**Table of mean nearest-neighbour distance and band gap: films that contain bismuth**

This table holds calculated mean nearest-neighbour distance and band gap for 13 films that contain bismuth. The method is PBE, and the program is SIESTA.

```
crystal           crystal structure                     film  mean nearest-neighbour distance (Å)  band gap (eV)
Bi2SO2(101)                  I4/mmm                    3.7 Å                               2.3226            1.7
CaMg2BiN(11-20)                   –   10 Å, N at the surface                               2.3566            0.0
CuAuSnBi(10-10)                   –   7 Å, Bi at the surface                               2.6659            0.0
Li2AgBi(0001)                     –   8 Å, Ag at the surface                               2.7003            0.0
Li3Bi(0001)                       –   8 Å, Li at the surface                               2.7497            0.9
MnBiSb3(110)                      –   8 Å, Bi at the surface                               2.7847            0.0
Pt3Pb2Bi(10-10)                   –  11 Å, Bi at the surface                               2.8060            0.0
CaMg2BiAs(11-20)                  –  10 Å, As at the surface                               2.8068            0.7
Mg3Bi2(11-20)                 P-3m1                    4.7 Å                               2.9425            1.1
NaBiTe2(11-20)                 R-3m                    9.0 Å                               3.0169            1.1
CdPbBi2(001)                      –  13 Å, Cd at the surface                               3.1298            0.0
SrInBi(10-10)                     –   9 Å, Bi at the surface                               3.1681            0.0
PbBi(001)                         –  13 Å, Pb at the surface                               3.2070            0.0
```

Here mean nearest-neighbour distance says little about band gap. With almost equal mean nearest-neighbour distances, 2.7497 Å and 2.7847 Å, Li3Bi(0001) and MnBiSb3(110) still differ clearly in band gap: 0.9 eV against 0.0 eV.